# Computed change in volume per atom, distance to the site's neighbours and substitution energy of point defects in crystals that contain titanium

Using PET-OMat-S within UPET 0.3.1, we calculated the change in volume per atom, distance to the site's neighbours and substitution energy of 7 point defects in crystals that contain titanium. The results are collected in the table.

```
crystal   crystal structure                      defect  change in volume (%)  mean distance to neighbours (Å)  substitution energy (eV)
TiO2               P4_2/mnm  Zr-doped, cell of 24 atoms                  3.56                            2.090                      -1.0
TiNi3As4              P-3m1  Hf-doped, cell of 32 atoms                  1.11                            2.719                       0.0
TiTaAl4                Amm2  Fe-doped, cell of 36 atoms                 -0.78                            2.792                       0.2
TiSi2                  Fddd   W-doped, cell of 36 atoms                 -0.46                            2.683                       0.5
Ti5Ge3             P6_3/mcm  Hf-doped, cell of 32 atoms                  1.34                            2.728                       0.5
TiNiSi4                R-3m  Pd-doped, cell of 24 atoms                  2.50                            2.469                       0.6
TiAl2              I4_1/amd  Ta-doped, cell of 24 atoms                  0.15                            2.841                       0.6
```

Crystals with a larger distance to the site's neighbours tend to have a smaller change in volume per atom. This tendency is not without exceptions. Although Hf-doped Ti5Ge3 has the larger distance to the site's neighbours (2.728 Å against 2.683 Å for W-doped TiSi2), its change in volume per atom of 1.34 % is larger than that of W-doped TiSi2, -0.46 %.

All defects are neutral, and their energies refer to the exchange of atoms with the pure elements.